### Table of lattice parameter a, Fermi velocity and density of states near the Fermi level for crystals with the antifluorite structure

This table covers 8 crystals with the antifluorite structure. Their lattice parameter a, Fermi velocity and density of states near the Fermi level were obtained from calculations with PBE in SIESTA.

```
crystal  a (Å)  mean Fermi velocity (×10⁵ m/s)  DOS within 0.2 eV of the Fermi level (states/eV per atom)
Mg2Bi     7.20                            6.28                                                        0.7
Si2Sn     6.58                           10.62                                                        0.6
Ga2Pt     6.04                            9.58                                                        0.4
In2Pt     6.50                           11.03                                                        0.4
Al2Pt     5.97                            9.97                                                        0.4
Rh2P      5.57                            8.34                                                        0.3
Mg2Pt     6.30                           10.05                                                        0.3
Cu2Au     5.93                            9.14                                                        0.3
```

Among the crystals listed, Mg2Bi has the largest lattice parameter a, at 7.20 Å, and Rh2P the smallest lattice parameter a, at 5.57 Å. Where the lattice parameter a is larger, the density of states near the Fermi level is usually higher too. One departure from the trend concerns Mg2Pt and Al2Pt. The lattice parameter a is 6.30 Å for Mg2Pt and 5.97 Å for Al2Pt, while the density of states near the Fermi level is 0.3 states/eV per atom and 0.4 states/eV per atom respectively, so the density of states near the Fermi level of Mg2Pt is lower. Replacing one element by the heavier members of its group raises the lattice parameter a at every step: Al2Pt 5.97 Å, Ga2Pt 6.04 Å, In2Pt 6.50 Å.